# Table of electron affinity and band gap for films that contain oxygen

This data set holds 7 films that contain oxygen with their electron affinity and band gap, all calculated with PBE+U using SIESTA.

\begin{tabular}{lrrrr}
\hline
crystal & crystal structure & film & electron affinity (eV) & band gap (eV) \\
\hline
ZrTiO4(100) & – & 8 Å, O at the surface & 3.47 & 3.150 \\
TiO2(001) & Pbcn & 4.9 Å & 4.16 & 2.498 \\
HfTiO4(100) & I-4m2 & 7.8 Å & 3.51 & 3.117 \\
Zr2Ti2SO7(100) & – & 8 Å, S at the surface & 4.09 & 3.111 \\
BiVO4(110) & I4\_1/amd & 7.8 Å & 4.97 & 2.396 \\
Zr2Ti2SeO7(100) & – & 8 Å, Se at the surface & 4.18 & 2.775 \\
Cu2O(111) & Pn-3m & 7.5 Å & 4.17 & 0.805 \\
\hline
\end{tabular}

In most pairs of crystals, the one with the larger electron affinity had the smaller band gap. BiVO4(110) and Cu2O(111) did not fit this. The electron affinity of BiVO4(110) was larger (4.97 eV against 4.17 eV), but its band gap, 2.396 eV, was larger than the 0.805 eV of Cu2O(111). Of all entries, BiVO4(110) had the largest electron affinity, at 4.97 eV, and ZrTiO4(100) the smallest, at 3.47 eV.